# Table of density of states near the Fermi level and maximum atomic spin moment for films with (111) faces

For 9 films with (111) faces, the density of states near the Fermi level and maximum atomic spin moment were calculated in FLEUR with PBE, and the table collects the results.

```
crystal         crystal structure                     film  DOS within 0.2 eV of the Fermi level (states/eV per atom)  max. spin moment of an atom (μB)
Ni2Pt3(111)                     –  12 Å, Ni at the surface                                                       1.93                               0.9
MnFe4(111)                      –   8 Å, Mn at the surface                                                       1.28                               4.0
MnNi6Pt(111)                    –   8 Å, Mn at the surface                                                       1.27                               3.8
Co(111)                     Fd-3m                   13.2 Å                                                       1.16                               1.9
Fe(111)                         –   8 Å, Fe at the surface                                                       1.14                               2.8
MnPt3(111)             Cu3Au type                    6.8 Å                                                       1.08                               4.1
Fe2Co3Ni3(111)                  –   8 Å, Co at the surface                                                       0.99                               2.8
Fe4Ni(111)                      –   8 Å, Ni at the surface                                                       0.97                               2.7
Ti2Al3(111)                     –  12 Å, Ti at the surface                                                       0.82                               0.7
```

At the top of the range in maximum atomic spin moment stood MnPt3(111) with 4.1 μB, and at the bottom Ti2Al3(111) with 0.7 μB. The values showed no evident connection between maximum atomic spin moment and density of states near the Fermi level. The mean maximum atomic spin moment was 4.0 μB for the 3 crystals that contain manganese, against 2.0 μB for the rest.